Crystals of space group P3m1 that contain carbon, calculated effective electron mass, band gap and effective hole mass

SIESTA calculations with PBEsol gave the effective electron mass, band gap and effective hole mass of the 6 crystals of space group P3m1 that contain carbon set out in the table. These runs used structures relaxed previously with PBE. No calculation was needed for the mean atomic mass, which is fixed by the formula.

| crystal | electron mass (mₑ) | band gap (eV) | hole mass (mₑ) | mean atomic mass (u) |
|---|---|---|---|---|
| ZrSiC2 | 0.918 | 0.386 | 0.207 | 35.83 |
| Si5SnC6 | 0.446 | 0.760 | 0.584 | 27.60 |
| Si5GeC6 | 0.428 | 1.625 | 0.608 | 23.76 |
| Si7GeC8 | 0.351 | 1.837 | 0.619 | 22.83 |
| Hf2Si3C5 | 0.591 | 0.959 | 0.950 | 50.13 |
| ZrSi7C8 | 0.974 | 0.757 | 1.047 | 23.99 |

For band gap, the extremes are Si7GeC8 at 1.837 eV and ZrSiC2 at 0.386 eV, the former being the largest and the latter the smallest in the set. Where the effective electron mass is larger, the band gap is mostly smaller, though not in every case. It does not hold for Hf2Si3C5 against Si5SnC6: effective electron mass 0.591 mₑ against 0.446 mₑ, but band gap 0.959 eV against 0.760 eV, so the band gap of Hf2Si3C5 is larger.